The table lists the mean nearest-neighbour distance, density of states near the Fermi level and density of 14 crystals that contain tin, calculated with LDA in CP2K.

```
crystal      structure  mean nearest-neighbour distance (Å)  DOS within 0.2 eV of the Fermi level (states/eV per atom)  density (g/cm³)
CdSn3O4           Amm2                                2.153                                                       0.09              6.7
Si3GeSn2            Cm                                2.422                                                       0.07              4.6
MgCd2Sn2S5        Imm2                                2.694                                                       0.14              5.2
Ge2Sn3          P4/mbm                                2.954                                                       0.47              7.3
SiSn3C2           P3m1                                2.097                                                       0.30              6.3
SnO             P4/nmm                                2.208                                                       0.05              6.7
CuSn3O4           Amm2                                2.047                                                       0.23              6.1
InCuSn2O6         Amm2                                1.982                                                       0.31              6.5
SiGe5Sn2           R3m                                2.463                                                       0.03              5.4
Ge2SnAs           Pmm2                                2.743                                                       0.38              6.9
CaSn              Cmcm                                3.024                                                       0.52              4.6
NaSn3       Cu3Au type                                3.279                                                       0.41              6.3
GeSn              Imm2                                2.574                                                       0.07              5.8
Si2GeSnN4          I-4                                1.912                                                       0.14              5.1
```

No clear link between density and density of states near the Fermi level appears in these data. For the 4 crystals that contain silicon, the mean density is 5.3 g/cm³, compared with 6.2 g/cm³ for all other entries.